**Crystals that contain antimony, calculated mean nearest-neighbour distance and formation energy**

VASP 6.6.1 calculations with optB86b-vdW give the mean nearest-neighbour distance and formation energy listed here for 18 crystals that contain antimony. Whether each of these crystals can be made is beyond what these calculations show. Some are known only on paper.

| crystal | mean nearest-neighbour distance (Å) | formation energy (eV/atom) |
|---|---|---|
| BSbN2 (P-6m2) | 1.9808 | 1.44 |
| AlGaSbN (P222_1) | 2.1527 | -0.15 |
| AlBSbP (P3m1) | 2.1667 | -0.09 |
| Al2Ga2Sb2PN (P2) | 2.2230 | -0.17 |
| AlGaSbP (P3m1) | 2.4549 | -0.28 |
| AlGaSbP (P222_1) | 2.4776 | -0.26 |
| AlInSbP (P3m1) | 2.5691 | -0.14 |
| NbCd2SbAs4 (Pmm2) | 2.5721 | 0.10 |
| GaInSbAs (R3m) | 2.6323 | -0.08 |
| In6SbAs3P2 (P3m1) | 2.6330 | -0.13 |
| AlGaIn2Sb4 (I-42m) | 2.7287 | -0.09 |
| AlGaInBiSb4 (I-4) | 2.7643 | 0.06 |
| Sb4Te3S3 (C2/m) | 2.7878 | -0.20 |
| GeSb2Te2Se2 (R3m) | 2.8787 | -0.18 |
| SbAsTe3 (C2/m) | 2.9280 | -0.05 |
| GeSb2Te2Se2 (I-4m2) | 2.9313 | -0.07 |
| SnSb (rock salt) | 3.0763 | -0.04 |
| SnBiSbTe4 (R3m) | 3.0975 | -0.22 |

Of all crystals here, BSbN2 has the highest formation energy and AlGaSbP (P3m1) the lowest. Here the mean nearest-neighbour distance says little about the formation energy. 3 crystals here contain nitrogen. Their formation energy averages 0.37 eV/atom, against -0.11 eV/atom for the others.